## Computed density and longitudinal speed of sound of crystals of three elements

Calculations with MACE-MPA-0 in MACE supplied the density and longitudinal speed of sound shown here for 16 crystals of three elements.

| crystal | density (g/cm³) | longitudinal speed of sound (km/s) |
|---|---|---|
| K5Sr2P3 (Fmmm) | 2.333 | 4.059 |
| MgSiN2 (R3m) | 3.012 | 8.612 |
| Sr6GaN5 (P6_3/mcm) | 4.330 | 4.707 |
| SiGeSn2 (Pm) | 4.980 | 3.971 |
| Cd4SeS3 (Pm-3m) | 6.010 | 4.242 |
| TiWO4 (P2_1/c) | 7.086 | 6.132 |
| LuNbO4 (P2/c) | 7.611 | 5.498 |
| CrBiO3 (R32) | 7.639 | 5.109 |
| FeCoNi2 (Pmma) | 8.597 | 6.051 |
| CoPtSn4 (P4/mmm) | 9.341 | 3.697 |
| FeCoPd (P-3m1) | 9.393 | 5.170 |
| Co2NiRu (P3m1) | 9.763 | 5.964 |
| TiWC2 (Pmm2) | 10.146 | 7.158 |
| Co6NiPt (Pmm2) | 10.830 | 5.538 |
| Co2CuW (P3m1) | 11.939 | 4.721 |
| Zr2FePt3 (R-3m) | 13.365 | 4.839 |

Among all entries, Zr2FePt3 shows the highest density (13.365 g/cm³) and K5Sr2P3 the lowest (2.333 g/cm³). Between longitudinal speed of sound and density, the table shows no evident link. The 3 crystals that contain platinum have a mean density of 11.179 g/cm³, the others one of 7.141 g/cm³.